The table lists the mean nearest-neighbour distance, electron affinity and ionisation energy of 10 films that contain phosphorus, calculated with r2SCAN in VASP 6.6.1.

```
crystal            crystal structure    film  mean nearest-neighbour distance (Å)  electron affinity (eV)  ionisation energy (eV)
Mg3P2(111)                     Pn-3m  13.8 Å                                2.543                     2.6                    4.28
CaZn2P2(11-20)                 P-3m1   8.0 Å                                2.473                     2.7                    4.35
AlB3P2N2(010)                     Cm   7.6 Å                                1.673                     3.9                    4.97
Mg2PCl(11-20)                  P-6m2   9.0 Å                                2.566                     2.8                    5.19
Al3Ga2Sb4P(11-20)                R3m   4.2 Å                                2.516                     3.7                    5.36
Ga2InAs2P(100)                  Imm2   6.1 Å                                2.413                     4.7                    5.37
OsP2(010)                       Pnnm   8.8 Å                                2.245                     5.1                    5.39
Al5As3P2(100)                  I-4m2   5.9 Å                                2.383                     5.0                    5.64
AlP(11-20)                  wurtzite  15.4 Å                                2.340                     3.7                    5.94
Al5AsP4(100)                    Imm2   7.8 Å                                2.337                     4.2                    5.95
```

A higher ionisation energy tended to go with a larger electron affinity. Against this, AlP(11-20) had a higher ionisation energy than Ga2InAs2P(100) (5.94 eV and 5.37 eV), while its electron affinity was smaller (3.7 eV and 4.7 eV).